# Computed lattice parameter a, density of states near the Fermi level and density of crystals of space group I4/mmm

Calculated with revPBE in VASP, the lattice parameter a, density of states near the Fermi level and density of 6 crystals of space group I4/mmm are collected in the table below.

```
crystal  a (Å)  DOS within 0.2 eV of the Fermi level (states/eV per atom)  density (g/cm³)
Al2CoIr  4.181                                                       0.42            9.763
Al2CoRu  4.162                                                       0.51            6.927
Al2CoCu  4.097                                                       0.51            5.786
Pt2Si    3.981                                                       0.26           14.500
NbGe2    3.415                                                       0.32            7.866
Ti2Pd    3.139                                                       0.68            6.786
```

There is no clear link between lattice parameter a and density among these crystals. A mean lattice parameter a of 4.147 Å is found for the 3 crystals that contain aluminium, against 3.512 Å for the others. The largest lattice parameter a in the table belongs to Al2CoIr (4.181 Å), the smallest to Ti2Pd (3.139 Å).